# Results for crystals that contain platinum: density of states near the Fermi level and Fermi velocity

Calculated density of states near the Fermi level and Fermi velocity for 11 crystals that contain platinum are tabulated here. Method: LDA (VWN), program: FLEUR MaX-R8.1. Geometries come from an earlier relaxation with PBE. Unlike the other columns, the mean atomic mass needs no calculation: the formula fixes it.

```
crystal    structure  mean atomic mass (u)  DOS within 0.2 eV of the Fermi level (states/eV per atom)  mean Fermi velocity (×10⁵ m/s)
Al2CoPt       P4/mmm                 76.99                                                       0.47                           4.938
FeNiPdPt        Pmmm                104.01                                                       0.93                           2.824
VPt3      Cu3Au type                159.05                                                       1.14                           2.537
Al2NiPt         Pmmm                 76.93                                                       0.37                           7.508
Cu2Pt         I4/mmm                107.39                                                       0.39                           7.628
Al2PtRh       P4/mmm                 87.99                                                       0.41                           5.818
Pt2Rh           Immm                164.36                                                       1.98                           3.463
Fe2CoPt          R3m                 91.43                                                       1.04                           2.710
NiPt2Rh         P3m1                137.94                                                       1.84                           2.681
PtSb       NiAs type                158.42                                                       0.48                           7.495
FeNi2Pt         P2/m                 92.08                                                       1.15                           2.667
```

Of all entries, Cu2Pt has the highest Fermi velocity at 7.628 ×10⁵ m/s, while VPt3 has the lowest at 2.537 ×10⁵ m/s. Where the density of states near the Fermi level is higher, the Fermi velocity is lower in most cases. Not every pair follows this. For Pt2Rh the density of states near the Fermi level is 1.98 states/eV per atom, for VPt3 it is 1.14 states/eV per atom, yet the Fermi velocity of Pt2Rh, at 3.463 ×10⁵ m/s, is higher than the 2.537 ×10⁵ m/s of VPt3. The 3 crystals that contain iron have a mean Fermi velocity of 2.734 ×10⁵ m/s. The others average 5.258 ×10⁵ m/s.